# Maximum zone-centre phonon frequency without LO shift, mean nearest-neighbour distance and lattice parameter c across crystals with the hcp structure, calculated values

The maximum zone-centre phonon frequency without LO shift, mean nearest-neighbour distance and lattice parameter c of 6 crystals with the hcp structure are tabulated below. I obtained them from calculations with PW91, carried out in SIESTA.

| crystal | max. phonon at Γ, no LO shift (cm⁻¹) | mean nearest-neighbour distance (Å) | c (Å) |
|---|---|---|---|
| Y | 148.5 | 3.53 | 5.6798 |
| Pd | 214.3 | 2.77 | 4.6393 |
| Rh | 247.0 | 2.71 | 4.4001 |
| Ru | 250.8 | 2.66 | 4.3005 |
| Mg | 277.0 | 3.17 | 5.1498 |
| Ni | 304.8 | 2.49 | 4.0681 |

The mean nearest-neighbour distance ranges from 2.49 Å for Ni to 3.53 Å for Y. Every crystal holds the same position whether the table is sorted by lattice parameter c or by mean nearest-neighbour distance.